For 17 point defects in crystals that contain silicon we calculated the substitution energy and maximum atomic spin moment with PBEsol, using VASP 6.6.1. The results are collected in the table below.

| crystal | crystal structure | defect | substitution energy (eV) | max. spin moment of an atom (μB) |
|---|---|---|---|---|
| TiSiGeSnO8 | Imm2 | P-doped, cell of 36 atoms | 6.22 | 0.37 |
| SiO2 | C222_1 | Ga-doped, cell of 36 atoms | 5.78 | 0.14 |
| TiSiO4 | C2 | Ga-doped, cell of 36 atoms | 5.64 | 0.13 |
| Si2SnO6 | C2 | N-doped, cell of 36 atoms | 5.08 | 0.49 |
| SiGeO4 | P2_1 | N-doped, cell of 24 atoms | 4.97 | 0.56 |
| Mg2SiSnN4 | I-4 | Ga-doped, +3% biaxial strain in the (001) plane, cell of 32 atoms | 4.06 | 0.07 |
| MgZnSi2O6 | R3 | Ag-doped, cell of 40 atoms | 4.04 | 0.42 |
| Si2GeN4 | P2_1/m | C-doped, cell of 28 atoms | 3.40 | 0.36 |
| SiC | P6_3mc | Mn-doped, cell of 32 atoms | 3.09 | 2.62 |
| SiGe2SnO8 | C2 | Ga-doped, cell of 24 atoms | 2.18 | 0.36 |
| TiSiC2 | P3m1 | As-doped, cell of 36 atoms | 1.02 | 0.10 |
| CoPdSi | P-62m | As-doped, cell of 27 atoms | 0.78 | 0.59 |
| CePd2Si2 | I4/mmm | Al-doped, −1.6% biaxial strain in the (001) plane, cell of 25 atoms | 0.68 | 0.18 |
| SiGe5N8 | I-4 | Ga-doped, cell of 28 atoms | 0.66 | 0.09 |
| Ti3MoSi4 | Pmmm | Fe-doped, −1.5% biaxial strain in the (010) plane, cell of 32 atoms | 0.28 | 1.72 |
| GaNi6Si | P4/mmm | Cu-doped, cell of 32 atoms | 0.15 | 0.09 |
| CoMoSi | half-Heusler | V-doped, cell of 24 atoms | -1.11 | 0.30 |

No clear trend links maximum atomic spin moment to substitution energy in this set of crystals. The maximum atomic spin moment spans a range from 0.07 μB for Ga-doped Mg2SiSnN4 up to 2.62 μB for Mn-doped SiC. The pure elements serve as the source and sink for exchanged atoms, and all defects are neutral.